## Band gaps of crystals of space group P4_2/mnm

The band gaps listed here for 9 crystals of space group P4_2/mnm are calculated values. We obtained them with GLLB-SC in GPAW 26.7.0. Before these calculations, all structures had been relaxed with r2SCAN. No calculation went into the mean atomic mass. It is derived from the formula of each crystal.

```
crystal	band gap (eV)	mean atomic mass (u)
MgO	7.1	20.15
GaN	3.2	41.87
BeS	5.3	20.54
AlSb	1.5	74.37
BeSe	4.7	43.99
MgTe	4.5	75.95
Ga3Ru	0.6	77.56
CdO	1.0	64.20
BeO	10.9	12.51
```

The band gap ranges from 0.6 eV for Ga3Ru to 10.9 eV for BeO. The mean atomic mass and the band gap mostly move in opposite directions: a higher mean atomic mass usually comes with a smaller band gap. MgTe and CdO go against this tendency. MgTe has the higher mean atomic mass of the two (75.95 u against 64.20 u), yet its band gap (4.5 eV) is larger than that of CdO (1.0 eV). Averaging the band gap over the 3 crystals that contain beryllium gives 7.0 eV. The same average over the other crystals gives 3.0 eV.